### A comparison of crystals that contain titanium by density of states near the Fermi level and Fermi velocity

I used VASP 6.6.1 with optB86b-vdW to calculate the density of states near the Fermi level and Fermi velocity for 14 crystals that contain titanium. The table gives the values I obtained. All structures were taken from an earlier relaxation with PBEsol. The mean atomic mass in the table is not a result of my calculations. It follows directly from the formula of each crystal.

```
crystal           DOS within 0.2 eV of the Fermi level (states/eV per atom)  mean Fermi velocity (×10⁵ m/s)  mean atomic mass (u)
TiAlRu2 (P4/mmm)                                                      0.615                           3.905                 69.25
TiInRu2 (P4/mmm)                                                      0.713                           3.119                 91.21
Ti2CuIr (P4/mmm)                                                      0.907                           2.081                 87.88
TiAl (C2/m)                                                           0.650                           3.318                 37.42
Ti2CN (R-3m)                                                          0.328                           6.034                 30.44
TiIrRu2 (P4/mmm)                                                      1.112                           3.445                110.56
TiTaCN (R3m)                                                          0.331                           6.752                 63.71
TiPd (P2_1/m)                                                         1.073                           2.970                 77.14
TiTa (Cmmm)                                                           1.732                           3.665                114.41
TiPt (P2_1/m)                                                         0.883                           3.499                121.47
TiGe2 (Immm)                                                          0.560                           5.502                 64.38
ZrTi (P-3m1)                                                          1.044                           2.485                 69.55
ZrTiCu2 (Amm2)                                                        1.181                           1.877                 66.55
TiCrN2 (P4/mmm)                                                       0.379                           5.028                 31.97
```

The Fermi velocity and the density of states near the Fermi level mostly move in opposite directions: when the Fermi velocity is higher, the density of states near the Fermi level is usually lower. An example that breaks the pattern is TiTa compared with Ti2CuIr. Its Fermi velocity (3.665 ×10⁵ m/s) is higher than that of Ti2CuIr (2.081 ×10⁵ m/s), and still its density of states near the Fermi level (1.732 states/eV per atom) is higher than the 0.907 states/eV per atom of Ti2CuIr.

The mean Fermi velocity is 5.938 ×10⁵ m/s among the 3 crystals that contain nitrogen and 3.261 ×10⁵ m/s among those that do not. The Fermi velocity ranges from 1.877 ×10⁵ m/s for ZrTiCu2 to 6.752 ×10⁵ m/s for TiTaCN.